For 13 films with (110) faces, the mean nearest-neighbour distance and surface energy were computed at the SevenNet-0 level with SevenNet 0.13.0. The results are collected in the table.

```
crystal         crystal structure    film  mean nearest-neighbour distance (Å)  surface energy (J/m²)
Co3NiB2(110)                 Fmm2   3.6 Å                               1.9847                   2.10
NbC(110)              zinc blende   3.4 Å                               2.0467                   2.02
BeNi(110)               CsCl type   3.7 Å                               2.1535                   2.24
LaSO(110)                    Cmce   8.1 Å                               2.2091                   0.73
CoNi(110)                  P4/mmm  10.3 Å                               2.4416                   2.04
NiCu(110)                  P4/mmm   7.1 Å                               2.4626                   1.70
ZnNi(110)                  P4/mmm   9.4 Å                               2.4886                   1.41
NbFeSb(110)          half-Heusler   6.3 Å                               2.5068                   1.42
ScVGe4(110)                  F222   4.3 Å                               2.6237                   0.78
MnAu4(110)                   I4/m   9.1 Å                               2.7263                   0.79
Sb4Te3Se3(110)               C2/m  10.5 Å                               2.7783                   0.14
CeS(110)                rock salt  22.1 Å                               2.8265                   1.02
Mg2Sn(110)           antifluorite   4.8 Å                               2.9296                   0.58
```

Crystals with a higher surface energy tend to have a smaller mean nearest-neighbour distance. Against this trend, the mean nearest-neighbour distance of NbFeSb(110) (2.5068 Å) is larger than that of LaSO(110) (2.2091 Å), even though the surface energy of NbFeSb(110) (1.42 J/m²) is higher than that of LaSO(110) (0.73 J/m²). A further exception is given by CeS(110) and ScVGe4(110). The surface energy of CeS(110) (1.02 J/m²) is higher than that of ScVGe4(110) (0.78 J/m²), yet the mean nearest-neighbour distance of CeS(110) (2.8265 Å) is larger than that of ScVGe4(110) (2.6237 Å). Among the crystals listed, Mg2Sn(110) has the largest mean nearest-neighbour distance, at 2.9296 Å, and Co3NiB2(110) the smallest, at 1.9847 Å.